For 8 crystals of space group P4/nmm that contain phosphorus, the following table gives the volume per atom, density and lattice parameter c. These values come from calculations with r2SCAN, carried out in GPAW. Mean atomic mass is included for comparison, but it comes from the formula and not from the calculations.

| crystal | volume per atom (Å³) | density (g/cm³) | c (Å) | mean atomic mass (u) |
|---|---|---|---|---|
| LiBeP | 13.2 | 1.973 | 6.026 | 15.64 |
| MgCuP | 15.1 | 4.370 | 6.149 | 39.61 |
| MgAuP | 18.0 | 7.758 | 6.491 | 84.08 |
| MgAgP | 17.7 | 5.098 | 6.778 | 54.38 |
| KMgP | 24.9 | 2.100 | 7.552 | 31.46 |
| SrSbP | 29.0 | 4.587 | 8.812 | 80.12 |
| SrAlP | 27.3 | 2.954 | 8.877 | 48.53 |
| SrSnP | 28.7 | 4.576 | 8.983 | 79.10 |

The two ends of the table in volume per atom are SrSbP, with 29.0 Å³, and LiBeP, with 13.2 Å³, the former having the largest volume per atom and the latter the smallest volume per atom. If we order the crystals by lattice parameter c, we see that those with a larger lattice parameter c mostly also have a larger volume per atom, though not in every case. MgAgP and MgAuP run against this tendency. MgAgP has the larger lattice parameter c (6.778 Å against 6.491 Å), while its volume per atom of 17.7 Å³ is smaller than the 18.0 Å³ of MgAuP.